Computed band gap and refractive index of crystals that contain boron

For 11 crystals that contain boron, the band gap and refractive index were calculated with PBEsol using VASP 6.6.1, and the results are collected in the table.

| crystal | structure | band gap (eV) | long-wavelength refractive index |
|---|---|---|---|
| GaBAsN | Cm | 1.0 | 3.2 |
| ScAlB2N4 | R3m | 2.3 | 2.5 |
| ScAl2BN4 | P-42m | 2.2 | 2.5 |
| Al2InBN4 | P-42m | 2.0 | 2.4 |
| Ga3B3As2N4 | Cm | 1.6 | 3.0 |
| AlGa2BN4 | Amm2 | 2.5 | 2.3 |
| AlB2N3 | Cmc2_1 | 4.8 | 2.2 |
| KB3H3 | Fm-3m | 4.9 | 1.7 |
| ZrBN2Cl | I-4m2 | 2.6 | 2.6 |
| KCd2BO3F2 | R32 | 2.2 | 1.5 |
| B3SbAs2 | P3m1 | 0.6 | 3.2 |

- The 3 crystals that contain arsenic had a mean refractive index of 3.1, against 2.2 for the remaining crystals.
- Across the table, the refractive index was generally lower for crystals whose band gap was larger.
- ZrBN2Cl did not follow this tendency. Its band gap was larger than that of KCd2BO3F2 (2.6 eV against 2.2 eV), yet its refractive index was higher, at 2.6 against 1.5.

The band gaps came from PBEsol, which usually gives values below those measured.